# The distance to the site's neighbours and change in volume per atom of zinc-doped crystals

For each of 8 zinc-doped crystals, the table gives the distance to the site's neighbours and change in volume per atom, computed with PBEsol using the VASP code.

```
crystal	crystal structure	defect	mean distance to neighbours (Å)	change in volume (%)
Al3InAsN3	P3m1	Zn-doped, +3% biaxial strain in the (0001) plane, cell of 32 atoms	2.07	-1.45
CdSnAs2	R-3m	Zn-doped, cell of 28 atoms	2.68	-1.29
Ga3AlAs4	Pmm2	Zn-doped, cell of 32 atoms	2.43	-0.39
GaP	I-4m2	Zn-doped, +2.4% biaxial strain in the (001) plane, cell of 32 atoms	2.36	-0.32
Al3AsP2	Imm2	Zn-doped, cell of 30 atoms	2.39	-0.28
AgSbO3	Fd-3m	Zn-doped, cell of 40 atoms	2.41	0.07
HfTi3Si8	Amm2	Zn-doped, cell of 36 atoms	2.77	0.19
LiH	I4/mmm	Zn-doped, −1% biaxial strain in the (001) plane, cell of 54 atoms	1.87	1.11
```

There is no obvious pattern linking the change in volume per atom to the distance to the site's neighbours in this set. The distance to the site's neighbours spans the range from 1.87 Å for Zn-doped LiH to 2.77 Å for Zn-doped HfTi3Si8.